**Minimum direct gaps for a set of crystals that contain barium**

Calculations with PW91 in VASP provided the minimum direct gaps of the 12 crystals that contain barium in the table. The structures used in these calculations had previously been relaxed with PBEsol. Unlike the other columns, the mean atomic mass was derived from the formula.

| crystal | structure | mean atomic mass (u) | minimum direct gap (eV) |
|---|---|---|---|
| Ba2CaB2O6 | C2/m | 39.3 | 4.225 |
| BaSrTi2O6 | Amm2 | 41.7 | 2.124 |
| BaHfAl2O6 | R32 | 46.6 | 3.244 |
| BaTiO3 | R3m | 46.6 | 2.527 |
| Ba2NbAlO6 | P4/mmm | 49.1 | 0.735 |
| BaHF | half-Heusler | 52.4 | 3.888 |
| Ba2HfTiO6 | P4/mmm | 59.7 | 1.998 |
| Ba2LaNbO6 | C2/m | 60.2 | 3.231 |
| Ba2In2O5 | Ima2 | 64.9 | 1.017 |
| BaSrHf2O6 | Amm2 | 67.8 | 3.082 |
| CsRbBa2Cl6 | P4/mmm | 70.6 | 4.676 |
| Ba2AgSb | Heusler | 126.1 | 0.536 |

The minimum direct gap and the mean atomic mass show no systematic relation here.